Volume per atom, transverse speed of sound, longitudinal speed of sound and elastic constant C11 for a set of crystals of four elements

So far, 13 crystals of four elements have been calculated with PET-OMAD-S in UPET 0.3.1, and their volume per atom, transverse speed of sound, longitudinal speed of sound and elastic constant C11 are listed in the table.

```
crystal      structure  volume per atom (Å³)  transverse speed of sound (km/s)  longitudinal speed of sound (km/s)  C11 (GPa)
Cs2GeSnI6         P4/m                42.324                              1.38                                2.52         28
ZnGaInTe4          I-4                31.023                              1.82                                3.25         54
ZnHg7Te5Se3        R3m                31.594                              1.29                                2.83         66
Zn3HgTe2Se2       P3m1                26.662                              1.57                                3.36         70
Cd5Te2Se2S         R3m                29.741                              1.63                                3.44         71
ZnCd5SeS5         P3m1                24.348                              1.91                                4.12         83
GaAg2BSe4          I-4                21.404                              1.70                                3.89         92
AlGa2AsP2        I-4m2                21.052                              3.25                                5.74        140
MgCdC2O6           R-3                10.300                              3.40                                6.41        220
Ti2Pt2SiGe       P-4m2                16.931                              2.58                                5.10        262
LuZnAlC2         P-4m2                13.830                              3.20                                5.73        274
NbVBC              R3m                10.345                              4.80                                8.32        466
ZrTaWC3           P3m1                11.187                              3.66                                6.48        496
```

Looking across the table, transverse speed of sound and longitudinal speed of sound tend to rise together, although the trend is not strict. Against this trend, ZnGaInTe4 has a higher transverse speed of sound than Cd5Te2Se2S (1.82 km/s and 1.63 km/s), but its longitudinal speed of sound of 3.25 km/s is lower than the 3.44 km/s of Cd5Te2Se2S. On average, the transverse speed of sound comes to 3.77 km/s for the 4 crystals that contain carbon, against 1.90 km/s for the rest. For transverse speed of sound, the range runs from 1.29 km/s for ZnHg7Te5Se3 up to 4.80 km/s for NbVBC. From calculations of this kind alone, it cannot be said whether every one of these crystals can be made. Some exist only on paper.